We calculated the defect formation energy and maximum shift of a host atom of 11 point defects in crystals that contain zirconium with r2SCAN+rVV10, running the calculations in the unnamed plane-wave code. The table gathers the results.

```
crystal       crystal structure                                                            defect  defect formation energy (eV)  max. shift of a host atom (Å)
ZrHfTi2W8                  P3m1  W-on-Ti antisite (next to 3 Ti, 12 W and 1 Zr), cell of 36 atoms                           1.1                           0.01
Zr2HfTiO8                  C222                               Hf-on-Zr antisite, cell of 36 atoms                          -0.2                           0.02
Zr2V2SiGe                  P4mm                                      Ge vacancy, cell of 23 atoms                           4.5                           0.04
Ba2ZrTiO6                 Fm-3m                                      Ba vacancy, cell of 39 atoms                          10.1                           0.07
ZrTiNbN3                   Imm2                               Zr-on-Nb antisite, cell of 30 atoms                          -1.5                           0.10
ZrV2                cubic Laves                                Zr-on-V antisite, cell of 24 atoms                           0.3                           0.17
ZrTi3O8                    P2/m                         O vacancy (site 2 of 4), cell of 47 atoms                           5.3                           0.30
ZrTiN2                   P4/mmm                                  O interstitial, cell of 33 atoms                          -0.5                           0.56
Zr4Te3Se3S2                P3m1                        Se vacancy (site 3 of 3), cell of 47 atoms                           2.6                           0.70
ZrSnS4                     P2/m                                      Zr vacancy, cell of 23 atoms                           7.9                           0.88
Zr2TiSnN4Cl4               Fmm2                                 Zr interstitial, cell of 37 atoms                          -1.0                           1.01
```

Knowing the maximum shift of a host atom of a crystal in this table tells you little about its defect formation energy. The defects here are neutral, and their energies are for atoms exchanged with the pure elements.